Computed substitution energy and density of states near the Fermi level of point defects in crystals that contain lanthanum

The table lists 14 point defects in crystals that contain lanthanum together with their substitution energy and density of states near the Fermi level, calculated with PBEsol in GPAW.

```json
[
  {"crystal": "LaB6", "crystal structure": "Pm-3m", "defect": "Hf-doped, cell of 28 atoms", "substitution energy (eV)": 4.103, "DOS within 0.4 eV of the Fermi level (states/eV per atom)": 0.14},
  {"crystal": "LaMg4Si3", "crystal structure": "P4/mmm", "defect": "Bi-doped, cell of 32 atoms", "substitution energy (eV)": 0.409, "DOS within 0.4 eV of the Fermi level (states/eV per atom)": 0.33},
  {"crystal": "LaIn5Ir", "crystal structure": "P4/mmm", "defect": "Ag-doped, cell of 28 atoms", "substitution energy (eV)": 0.899, "DOS within 0.4 eV of the Fermi level (states/eV per atom)": 0.41},
  {"crystal": "La3Al11", "crystal structure": "Immm", "defect": "Sn-doped, cell of 28 atoms", "substitution energy (eV)": -0.013, "DOS within 0.4 eV of the Fermi level (states/eV per atom)": 0.41},
  {"crystal": "LaAgPb5", "crystal structure": "P4/mmm", "defect": "Ca-doped, cell of 28 atoms", "substitution energy (eV)": 0.275, "DOS within 0.4 eV of the Fermi level (states/eV per atom)": 0.45},
  {"crystal": "La2CuSi3", "crystal structure": "P-6m2", "defect": "Ba-doped, cell of 24 atoms", "substitution energy (eV)": 1.532, "DOS within 0.4 eV of the Fermi level (states/eV per atom)": 0.55},
  {"crystal": "LaCoCuSi2", "crystal structure": "I-4m2", "defect": "Mn-doped, cell of 25 atoms", "substitution energy (eV)": 0.556, "DOS within 0.4 eV of the Fermi level (states/eV per atom)": 0.70},
  {"crystal": "La3AlC", "crystal structure": "Pm-3m", "defect": "Sn-doped, cell of 40 atoms", "substitution energy (eV)": -1.679, "DOS within 0.4 eV of the Fermi level (states/eV per atom)": 0.74},
  {"crystal": "La4Pb3", "crystal structure": "I-43d", "defect": "Ag-doped, cell of 28 atoms", "substitution energy (eV)": 1.705, "DOS within 0.4 eV of the Fermi level (states/eV per atom)": 0.81},
  {"crystal": "LaAu", "crystal structure": "Cmcm", "defect": "K-doped, cell of 24 atoms", "substitution energy (eV)": 1.595, "DOS within 0.4 eV of the Fermi level (states/eV per atom)": 0.81},
  {"crystal": "Li3LaMn2", "crystal structure": "P6/mmm", "defect": "Y-doped, cell of 36 atoms", "substitution energy (eV)": 0.089, "DOS within 0.4 eV of the Fermi level (states/eV per atom)": 0.82},
  {"crystal": "LaSi", "crystal structure": "Pnma", "defect": "Al-doped, cell of 32 atoms", "substitution energy (eV)": 0.785, "DOS within 0.4 eV of the Fermi level (states/eV per atom)": 0.82},
  {"crystal": "La4Sb3", "crystal structure": "I-43d", "defect": "Bi-doped, cell of 28 atoms", "substitution energy (eV)": 0.450, "DOS within 0.4 eV of the Fermi level (states/eV per atom)": 0.91},
  {"crystal": "LaCeRu4", "crystal structure": "F-43m", "defect": "Y-doped, cell of 24 atoms", "substitution energy (eV)": 0.067, "DOS within 0.4 eV of the Fermi level (states/eV per atom)": 1.39}
]
```

The substitution energy ranges from -1.679 eV for Sn-doped La3AlC to 4.103 eV for Hf-doped LaB6. For the crystals in the table, the substitution energy does not follow the density of states near the Fermi level in any evident way.

Each defect is neutral, and its energy is computed for atoms exchanged with the pure elements.